The following table gives Fermi velocity and volume per atom for 12 crystals that contain vanadium. The values were obtained from optB88-vdW calculations performed with VASP.

```json
[
  {"crystal": "VN (wurtzite)", "mean Fermi velocity (×10⁵ m/s)": 2.2, "volume per atom (Å³)": 10.711},
  {"crystal": "VWC2 (Pmm2)", "mean Fermi velocity (×10⁵ m/s)": 2.9, "volume per atom (Å³)": 9.991},
  {"crystal": "V2H (C2/m)", "mean Fermi velocity (×10⁵ m/s)": 3.4, "volume per atom (Å³)": 9.590},
  {"crystal": "VW3 (Cmmm)", "mean Fermi velocity (×10⁵ m/s)": 6.1, "volume per atom (Å³)": 15.475},
  {"crystal": "ZrVC2 (R-3m)", "mean Fermi velocity (×10⁵ m/s)": 3.8, "volume per atom (Å³)": 10.965},
  {"crystal": "VFe (CsCl type)", "mean Fermi velocity (×10⁵ m/s)": 2.8, "volume per atom (Å³)": 11.776},
  {"crystal": "VAlNi2 (Heusler)", "mean Fermi velocity (×10⁵ m/s)": 2.3, "volume per atom (Å³)": 12.125},
  {"crystal": "VPt (Pmma)", "mean Fermi velocity (×10⁵ m/s)": 3.1, "volume per atom (Å³)": 14.310},
  {"crystal": "VMoN2 (P-6m2)", "mean Fermi velocity (×10⁵ m/s)": 4.0, "volume per atom (Å³)": 9.446},
  {"crystal": "V2CN (P-6m2)", "mean Fermi velocity (×10⁵ m/s)": 3.9, "volume per atom (Å³)": 10.356},
  {"crystal": "TaVH (Cm)", "mean Fermi velocity (×10⁵ m/s)": 4.3, "volume per atom (Å³)": 11.355},
  {"crystal": "VRu (CsCl type)", "mean Fermi velocity (×10⁵ m/s)": 3.0, "volume per atom (Å³)": 13.524}
]
```

For these crystals, volume per atom and Fermi velocity vary largely independently of one another. The highest Fermi velocity in the table belongs to VW3 (6.1 ×10⁵ m/s). The lowest belongs to VN (2.2 ×10⁵ m/s).